Using UPET 0.3.1, I obtained the Debye temperature, elastic constant C44, lattice parameter a and minimum optical phonon frequency of 14 crystals of space group P6_3/mmc that contain carbon at the PET-OMat-S level. These calculated values are listed in the table.

| crystal | elastic Debye temperature (K) | C44 (GPa) | a (Å) | min. optical phonon at Γ (cm⁻¹) |
|---|---|---|---|---|
| ScIn3C3 | 410.6 | 56.36 | 3.6836 | 44.23 |
| ScGa3C3 | 634.6 | 98.21 | 3.3950 | 71.05 |
| Zr2AgC | 320.7 | 30.80 | 3.3203 | 37.85 |
| Ta3Al3C5 | 550.1 | 151.19 | 3.2687 | 37.93 |
| Zr2RuC | 367.5 | 37.81 | 3.2555 | 42.24 |
| Zr2VC | 353.7 | 35.47 | 3.2408 | 42.32 |
| Zr2NbC | 250.3 | 20.84 | 3.2303 | 29.65 |
| Zr2TaC | 317.1 | 37.71 | 3.2201 | 37.72 |
| TaAl2C2 | 478.1 | 35.83 | 3.1306 | 31.71 |
| ScMoC2 | 707.6 | 133.82 | 3.1162 | 124.02 |
| ScWC2 | 602.1 | 138.15 | 3.1118 | 92.08 |
| Nb2RuC | 442.2 | 60.02 | 3.0920 | 50.65 |
| AlMo4C3 | 561.0 | 122.04 | 3.0848 | 46.37 |
| V3AlC2 | 785.2 | 162.64 | 2.9415 | 84.76 |

The minimum optical phonon frequency and the Debye temperature broadly go together in this table. A higher minimum optical phonon frequency usually comes with a higher Debye temperature. An exception is Zr2VC: its minimum optical phonon frequency of 42.32 cm⁻¹ is higher than that of TaAl2C2 (31.71 cm⁻¹), but its Debye temperature is lower, 353.7 K compared with 478.1 K. The comparison of ScIn3C3 with Ta3Al3C5 runs against the tendency too: the minimum optical phonon frequency is higher for ScIn3C3 (44.23 cm⁻¹) than for Ta3Al3C5 (37.93 cm⁻¹), but the Debye temperature of ScIn3C3 (410.6 K) is lower than the 550.1 K I calculate for Ta3Al3C5. In this set, the minimum optical phonon frequency is highest for ScMoC2 and lowest for Zr2NbC, at 124.02 cm⁻¹ and 29.65 cm⁻¹ respectively. Although the minimum optical phonon frequency is almost equal for Zr2AgC (37.85 cm⁻¹) and Ta3Al3C5 (37.93 cm⁻¹), the Debye temperature is 320.7 K for the former and 550.1 K for the latter. I find a mean minimum optical phonon frequency of 82.84 cm⁻¹ for the 4 crystals that contain scandium, and of 44.12 cm⁻¹ for the rest.